Here you will find 8 crystals of space group I-4m2 that contain nitrogen with their mean nearest-neighbour distance and band gap, each value calculated using LAK as implemented in VASP.

| crystal | mean nearest-neighbour distance (Å) | band gap (eV) |
|---|---|---|
| Y2ScInN4 | 2.34 | 1.4 |
| In5Sb3N2 | 2.54 | 0.0 |
| Al5As2N3 | 2.06 | 0.0 |
| Lu2ScInN4 | 2.32 | 1.3 |
| Ga3B2N5 | 1.78 | 3.6 |
| Ga2InB2N5 | 1.81 | 2.2 |
| Ga4InN5 | 2.00 | 1.5 |
| AlIn2Sb2N | 2.51 | 0.0 |

By and large, the band gap and the mean nearest-neighbour distance move in opposite directions here: where the band gap is larger, the mean nearest-neighbour distance is usually smaller. Compare Y2ScInN4 with Al5As2N3. The band gap is 1.4 eV for Y2ScInN4 and 0.0 eV for Al5As2N3, so Y2ScInN4 has the larger band gap. Even so, its mean nearest-neighbour distance is larger: 2.34 Å against 2.06 Å. The mean nearest-neighbour distance spans a range from 1.78 Å for Ga3B2N5 up to 2.54 Å for In5Sb3N2, which mark the smallest and largest values in the set.